We calculated the formation energy and net spin moment per atom of 11 crystals of space group P-6m2 with PBE in SIESTA and list the results below. The mean atomic mass is independent of the calculations, being determined by the formula.

| crystal | mean atomic mass (u) | formation energy (eV/atom) | net moment per atom (μB) |
|---|---|---|---|
| FeNi2Pt | 92.08 | -0.02 | 1.1 |
| Mn4AlInC2 | 48.20 | -0.12 | 1.0 |
| YMn6Ge4Sn2 | 72.81 | -0.18 | 1.0 |
| Co2Ni2SiGe | 55.99 | -0.26 | 0.1 |
| YMn6Ge5Sn | 69.26 | -0.27 | 0.9 |
| TiNi6SiGe5 | 60.87 | -0.35 | 0.0 |
| Ti6NbCrC4 | 40.01 | -0.58 | 0.2 |
| TiNb4C2N3 | 48.55 | -0.94 | 0.0 |
| La2MoN2O2 | 61.97 | -1.82 | 0.2 |
| CsYMn2O6 | 42.77 | -1.92 | 0.6 |
| Sc2CuPbO6 | 45.67 | -2.04 | 0.0 |

Crystals with a larger net spin moment per atom tend to have a higher formation energy as well. One departure from this trend concerns CsYMn2O6 and TiNi6SiGe5. Although the net spin moment per atom of CsYMn2O6 is larger (0.6 μB versus 0.0 μB), its formation energy is lower (-1.92 eV/atom versus -0.35 eV/atom). Splitting the table into the 4 crystals that contain manganese and the rest gives a mean net spin moment per atom of 0.9 μB for the first group and 0.2 μB for the second.